Calculated defect formation energy, maximum shift of a host atom and outward shift of the neighbours for point defects in crystals that contain scandium

We calculated the defect formation energy, maximum shift of a host atom and outward shift of the neighbours of 12 point defects in crystals that contain scandium with PET-OMat-S in UPET 0.3.1, and the table collects the results.

| crystal | crystal structure | defect | defect formation energy (eV) | max. shift of a host atom (Å) | mean outward shift of neighbours (Å) |
|---|---|---|---|---|---|
| SrSc2HfGe2 | I4mm | Sc-on-Sr antisite, cell of 30 atoms | -0.2 | 0.238 | -0.18 |
| Sc3AuRu2 | P4/mmm | Au-on-Ru antisite, cell of 24 atoms | -0.5 | 0.070 | 0.06 |
| YScAl2N4 | P2/m | Sc-on-Al antisite (site 2 of 2), cell of 32 atoms | -1.0 | 0.082 | 0.07 |
| Sc2AlN3 | P-3m1 | Sc vacancy (site 1 of 3), cell of 47 atoms | 8.7 | 0.101 | 0.09 |
| YScGaN3 | P3m1 | Ga vacancy, −3% biaxial strain in the (0001) plane, cell of 23 atoms | 5.6 | 0.127 | 0.11 |
| Y2ScAlN4 | R-3m | Y vacancy, cell of 31 atoms | 7.8 | 0.147 | 0.12 |
| ScAlGaN3 | Imm2 | Ga vacancy, cell of 29 atoms | 4.6 | 0.165 | 0.12 |
| ScNiSb | half-Heusler | Sc-on-Ni antisite, cell of 24 atoms | 4.2 | 0.170 | 0.13 |
| ScAlSb2 | R3m | Sc-on-Al antisite, cell of 28 atoms | -0.6 | 0.180 | 0.14 |
| ScAlN2 | Cmmm | Al vacancy, +1.6% biaxial strain in the (110) plane, cell of 31 atoms | 5.8 | 0.260 | 0.22 |
| ScIn2Cu3O6 | C2/m | In vacancy, cell of 35 atoms | 4.8 | 0.270 | 0.25 |
| ScGaN2 | P3m1 | Ga vacancy, cell of 35 atoms | 6.6 | 0.390 | 0.32 |

A larger outward shift of the neighbours tends to go with a larger maximum shift of a host atom in this table. The Ga vacancy in YScGaN3 and the Sc-on-Sr antisite in SrSc2HfGe2 go against this tendency: the Ga vacancy in YScGaN3 has the larger outward shift of the neighbours (0.11 Å against -0.18 Å), yet its maximum shift of a host atom, 0.127 Å, is smaller than that of the Sc-on-Sr antisite in SrSc2HfGe2, 0.238 Å. The largest maximum shift of a host atom belongs to the Ga vacancy in ScGaN2, at 0.390 Å. The smallest belongs to the Au-on-Ru antisite in Sc3AuRu2, at 0.070 Å. A mean maximum shift of a host atom of 0.119 Å holds for the 3 crystals that contain yttrium, against 0.205 Å for the rest. Defect energies are given for neutral defects, with atoms exchanged with the pure elements.